# Crystals that contain oxygen: effective electron mass, formation energy, volume per atom and Young's modulus

For each of 18 crystals that contain oxygen, the table gives effective electron mass, formation energy, volume per atom and Young's modulus. Values are results of r2SCAN calculations carried out with the unnamed plane-wave code.

| crystal | electron mass (mₑ) | formation energy (eV/atom) | volume per atom (Å³) | Young's modulus (GPa) |
|---|---|---|---|---|
| GdYSc2O6 (Pmn2_1) | 2.675 | -3.84 | 12.382 | 229 |
| HfSi2SnO8 (Cmmm) | 0.414 | -2.67 | 9.999 | 358 |
| Sn2PbO4 (P4_2/mbc) | 0.284 | -1.19 | 17.935 | 46 |
| BaZr2SnO6 (Pmm2) | 0.849 | -3.10 | 14.763 | 166 |
| LiRePb2O6 (Fm-3m) | 0.750 | -1.65 | 12.417 | 113 |
| BaNb2O6 (P-31m) | 2.638 | -3.11 | 15.616 | 95 |
| LuYAl2O6 (Imm2) | 0.797 | -3.59 | 10.017 | 280 |
| TaGaO4 (I4_1/amd) | 1.710 | -2.57 | 11.027 | 230 |
| WPbO4 (I4_1/amd) | 0.901 | -2.04 | 17.335 | 46 |
| ScGaIn2O6 (P-6m2) | 0.268 | -2.36 | 12.162 | 190 |
| SrHfO3 (cubic perovskite) | 0.487 | -3.61 | 13.968 | 266 |
| Al3InO6 (R3) | 0.387 | -2.88 | 9.423 | 314 |
| Sc2AsPO8 (I-4m2) | 0.903 | -2.82 | 11.024 | 208 |
| Ta2O5 (Pbam) | 0.742 | -2.97 | 17.292 | 48 |
| BaBe3O4 (P-62c) | 0.522 | -2.95 | 10.794 | 207 |
| Sc2InCu3O6 (C2/m) | 0.746 | -2.16 | 13.062 | 119 |
| Sc7Ga5Ge6O30 (P1) | 0.422 | -2.61 | 12.004 | 174 |
| TaNbP2O10 (P4mm) | 1.649 | -2.74 | 12.001 | 174 |

In general, the Young's modulus is lower where the volume per atom is larger. The relation is a tendency, not a rule. The tendency does not hold for SrHfO3 compared with TaNbP2O10. With a larger volume per atom (13.968 Å³, against 12.001 Å³ for TaNbP2O10), SrHfO3 has a higher Young's modulus, 266 GPa against 174 GPa. For the 3 crystals in the table that contain lead, the Young's modulus averages 68 GPa. The remaining crystals average 204 GPa.